Density of states near the Fermi level and Fermi velocity of elemental crystals

Using SIESTA 5.4.2 with PBE, we obtained the density of states near the Fermi level and Fermi velocity of 10 elemental crystals, listed below.

```
crystal,DOS within 0.2 eV of the Fermi level (states/eV per atom),mean Fermi velocity (×10⁵ m/s)
Ti (bcc),2.3,2.927
Cr (hcp),1.6,3.104
Lu (R-3m),1.6,2.586
Nb (fcc),1.5,4.891
Co (bcc),1.5,3.244
Pt (bcc),1.0,6.459
Sb (bcc),0.6,14.053
Te (Pmc2_1),0.6,11.539
Ga (fcc),0.4,15.752
Ga (Cmce),0.2,7.479
```

As a general tendency, the Fermi velocity is lower in crystals whose density of states near the Fermi level is higher. Sb and Ga (Cmce) go against this trend: Sb has the higher density of states near the Fermi level of the two (0.6 states/eV per atom against 0.2 states/eV per atom), yet its Fermi velocity is higher (14.053 ×10⁵ m/s against 7.479 ×10⁵ m/s). At the two ends of the density of states near the Fermi level range sit Ti, with 2.3 states/eV per atom, and Ga (Cmce), with 0.2 states/eV per atom.